For 9 crystals that contain sulfur, mean nearest-neighbour distance and bulk modulus were calculated with PET-OMAD-S+D3(BJ) using UPET 0.3.1. The results are tabulated below. Unlike the other columns, the mean atomic mass comes from the formula alone.

\begin{tabular}{lrrrr}
\hline
crystal & structure & mean atomic mass (u) & mean nearest-neighbour distance (Å) & bulk modulus (GPa) \\
\hline
YBi2SbS6 & Cm & 82.1 & 2.650 & 43.3 \\
InSb3S6 & R3m & 67.2 & 2.642 & 47.6 \\
Zr3HfPb4S12 & Pm & 83.3 & 2.561 & 40.7 \\
Cd4SeS3 & P-43m & 78.1 & 2.516 & 62.8 \\
Mg2Cd3Hg3S8 & P222 & 77.8 & 2.454 & 63.2 \\
Zn5Te2Se2S & Imm2 & 77.2 & 2.432 & 63.6 \\
ZnCd2HgS4 & P3m1 & 77.4 & 2.425 & 67.5 \\
WMo3S8 & Imm2 & 60.7 & 2.380 & 82.0 \\
Zn2BeSeS2 & I-4m2 & 47.1 & 2.229 & 81.6 \\
\hline
\end{tabular}

In most cases, the bulk modulus decreases as the mean nearest-neighbour distance increases. Against this tendency, YBi2SbS6 has a larger mean nearest-neighbour distance than Zr3HfPb4S12 (2.650 Å against 2.561 Å) and still a higher bulk modulus (43.3 GPa against 40.7 GPa). WMo3S8 has the highest bulk modulus in the table, 82.0 GPa. The lowest bulk modulus, 40.7 GPa, belongs to Zr3HfPb4S12.